**Table: Fermi velocity and mean nearest-neighbour distance of crystals of two elements**

Each row of the table is one of 15 crystals of two elements. The columns hold Fermi velocity and mean nearest-neighbour distance, and these were computed in the unnamed code with HSE06.

```json
[
  {"crystal": "Cu3Sn (I4/mmm)", "mean Fermi velocity (×10⁵ m/s)": 11.47, "mean nearest-neighbour distance (Å)": 2.711},
  {"crystal": "RhSn (NiAs type)", "mean Fermi velocity (×10⁵ m/s)": 9.37, "mean nearest-neighbour distance (Å)": 2.665},
  {"crystal": "NiCu3 (I4/mmm)", "mean Fermi velocity (×10⁵ m/s)": 8.54, "mean nearest-neighbour distance (Å)": 2.520},
  {"crystal": "NiSn (CsCl type)", "mean Fermi velocity (×10⁵ m/s)": 7.66, "mean nearest-neighbour distance (Å)": 2.737},
  {"crystal": "NiCu2 (I4/mmm)", "mean Fermi velocity (×10⁵ m/s)": 7.51, "mean nearest-neighbour distance (Å)": 2.497},
  {"crystal": "TaNb (Cmmm)", "mean Fermi velocity (×10⁵ m/s)": 6.13, "mean nearest-neighbour distance (Å)": 2.846},
  {"crystal": "Ti2Cu (I4/mmm)", "mean Fermi velocity (×10⁵ m/s)": 4.97, "mean nearest-neighbour distance (Å)": 2.715},
  {"crystal": "VB (Cmcm)", "mean Fermi velocity (×10⁵ m/s)": 4.83, "mean nearest-neighbour distance (Å)": 1.998},
  {"crystal": "Ta2V (I4/mmm)", "mean Fermi velocity (×10⁵ m/s)": 4.81, "mean nearest-neighbour distance (Å)": 2.720},
  {"crystal": "AgPd3 (I4/mmm)", "mean Fermi velocity (×10⁵ m/s)": 4.14, "mean nearest-neighbour distance (Å)": 2.757},
  {"crystal": "Zr2N (CdI2 type)", "mean Fermi velocity (×10⁵ m/s)": 3.40, "mean nearest-neighbour distance (Å)": 2.266},
  {"crystal": "Pt2Mo (I4/mmm)", "mean Fermi velocity (×10⁵ m/s)": 3.22, "mean nearest-neighbour distance (Å)": 2.725},
  {"crystal": "Mn2Al (I4/mmm)", "mean Fermi velocity (×10⁵ m/s)": 3.16, "mean nearest-neighbour distance (Å)": 2.375},
  {"crystal": "Ba3Cu (Cmmm)", "mean Fermi velocity (×10⁵ m/s)": 2.80, "mean nearest-neighbour distance (Å)": 3.258},
  {"crystal": "Na3N (ReO3 type)", "mean Fermi velocity (×10⁵ m/s)": 1.26, "mean nearest-neighbour distance (Å)": 2.350}
]
```

The Fermi velocity does not follow the mean nearest-neighbour distance in any obvious way. Neither one rises or falls with the other across the table. Although Cu3Sn and Pt2Mo agree closely in mean nearest-neighbour distance (2.711 Å against 2.725 Å), they differ clearly in Fermi velocity. The values are 11.47 ×10⁵ m/s and 3.22 ×10⁵ m/s.